Below are 7 crystals that contain barium with their minimum direct gap and mean nearest-neighbour distance. All values were calculated with LAK using VASP.

| crystal | structure | minimum direct gap (eV) | mean nearest-neighbour distance (Å) |
|---|---|---|---|
| BaSb2O6 | P-31m | 3.94 | 2.082 |
| BaSe | rock salt | 2.71 | 3.368 |
| Ba2HfTiO6 | Fm-3m | 2.93 | 2.201 |
| Ba3SeO2 | P-3m1 | 2.29 | 2.930 |
| BaHf2PbO6 | Pmm2 | 4.27 | 2.195 |
| Ba2BiSbO6 | C2/m | 3.57 | 2.192 |
| BaMg2Sb2 | P-3m1 | 1.98 | 3.047 |

The mean nearest-neighbour distance and the minimum direct gap broadly run in opposite directions: crystals with a larger mean nearest-neighbour distance generally have a smaller minimum direct gap. For BaSe and Ba3SeO2 the order is different: BaSe has the larger mean nearest-neighbour distance (3.368 Å versus 2.930 Å), while its minimum direct gap (2.71 eV) is larger than that of Ba3SeO2 (2.29 eV). The largest minimum direct gap belongs to BaHf2PbO6 and the smallest minimum direct gap to BaMg2Sb2.